Using GPAW with LDA, we calculated the work function and maximum atomic spin moment of 9 films with (0001) faces. The table summarizes the values. Structural relaxation was done in advance with PBEsol, and these calculations start from the relaxed structures.

| crystal | crystal structure | film | work function (eV) | max. spin moment of an atom (μB) |
|---|---|---|---|---|
| CoNi2(0001) | – | 12 Å, Ni at the surface | 5.29 | 1.68 |
| Co2Ru(0001) | CdI2 type | 18.3 Å | 5.28 | 1.32 |
| CoNiPt(0001) | – | 12 Å, Pt at the surface | 5.55 | 1.75 |
| Ni(0001) | – | 12 Å, Ni at the surface | 5.50 | 0.69 |
| LiFe6Ge4(0001) | R-3m | 12.8 Å | 4.97 | 1.85 |
| FeCo2(0001) | – | 12 Å, Co at the surface | 5.44 | 1.97 |
| FeCoPt(0001) | – | 12 Å, Pt at the surface | 5.42 | 2.46 |
| Co(0001) | P6_3/mmc | 6.0 Å | 5.39 | 1.66 |
| Ni2Au(0001) | – | 12 Å, Au at the surface | 5.37 | 0.66 |

Of the crystals in the table, FeCoPt(0001) has the largest maximum atomic spin moment, at 2.46 μB, and Ni2Au(0001) has the smallest, at 0.66 μB. The work function does not follow the maximum atomic spin moment in any clear way across this set. The 3 crystals that contain iron have a mean maximum atomic spin moment of 2.09 μB. For the others, the mean is 1.29 μB.